Calculations with SevenNet-l3i5 in SevenNet 0.13.0 give the elastic constant C44, minimum optical phonon frequency and Poisson's ratio of the 7 crystals that contain gold shown in the table.

| crystal | C44 (GPa) | min. optical phonon at Γ (cm⁻¹) | Poisson's ratio |
|---|---|---|---|
| AlGaAu (half-Heusler) | 10.28 | 119.6 | 0.4439 |
| Ni3Au (R-3m) | 53.36 | 63.7 | 0.3560 |
| Cu3AuO2 (R-3m) | 4.80 | 57.5 | 0.4824 |
| CaZrAu2Sn2 (R3m) | 19.58 | 46.2 | 0.3665 |
| CuAu2Sn3 (R-3c) | 18.93 | 43.1 | 0.3976 |
| InCoAu2Bi (P3m1) | 8.14 | 33.4 | 0.3930 |
| Zr5AuSn3 (P6_3/mcm) | 34.73 | −35.1 | 0.3207 |

In general, the higher the elastic constant C44, the lower the Poisson's ratio, although the trend is not strict. An exception: AlGaAu has a higher elastic constant C44 than InCoAu2Bi (10.28 GPa and 8.14 GPa), but the Poisson's ratio of AlGaAu, 0.4439, is higher than that of InCoAu2Bi, 0.3930.

For the 3 entries that contain tin, the Poisson's ratio averages 0.3616. For all other entries it averages 0.4188. The Poisson's ratio is highest for Cu3AuO2 and lowest for Zr5AuSn3, at 0.4824 and 0.3207 respectively. The table of phonon frequencies should be read with one convention in mind: a negative value marks an imaginary frequency. Where such a value occurs, the structure is not stable in this form.